**Minimum optical phonon frequency, maximum zone-centre phonon frequency without LO shift and formation energy across a set of crystals that contain calcium**

Each row of the table belongs to one of 8 crystals that contain calcium and gives minimum optical phonon frequency, maximum zone-centre phonon frequency without LO shift and formation energy, calculated with PBEsol in GPAW 26.7.0.

| crystal | min. optical phonon at Γ (cm⁻¹) | max. phonon at Γ, no LO shift (cm⁻¹) | formation energy (eV/atom) |
|---|---|---|---|
| Ca2ZrSnO6 (Fm-3m) | -229.8 | 864 | -2.7212 |
| CaSn2PbO6 (P4/mmm) | -205.6 | 801 | -1.8044 |
| Ca2AuN (Heusler) | -157.1 | 219 | -0.2703 |
| CaMoO3 (cubic perovskite) | -63.2 | 679 | -2.3981 |
| CaInAs (P6_3/mmc) | 35.1 | 221 | -0.4658 |
| CaGeCS (Pmm2) | 83.1 | 667 | -0.0920 |
| CaMgSi (P4/nmm) | 138.6 | 314 | -0.4324 |
| CaMgFeH6 (F-43m) | 182.6 | 1812 | -0.4795 |

A tendency is clear: where the maximum zone-centre phonon frequency without LO shift is higher, the formation energy is mostly lower. Compare CaGeCS with CaInAs: CaGeCS has the higher maximum zone-centre phonon frequency without LO shift, 667 cm⁻¹ against 221 cm⁻¹, and still its formation energy (-0.0920 eV/atom) is higher than that of CaInAs (-0.4658 eV/atom). With -0.0920 eV/atom, CaGeCS has the highest formation energy in the table, while Ca2ZrSnO6 has the lowest, -2.7212 eV/atom. In the phonon table, a negative frequency stands for an imaginary one. Any such entry means that the structure is not stable in this form.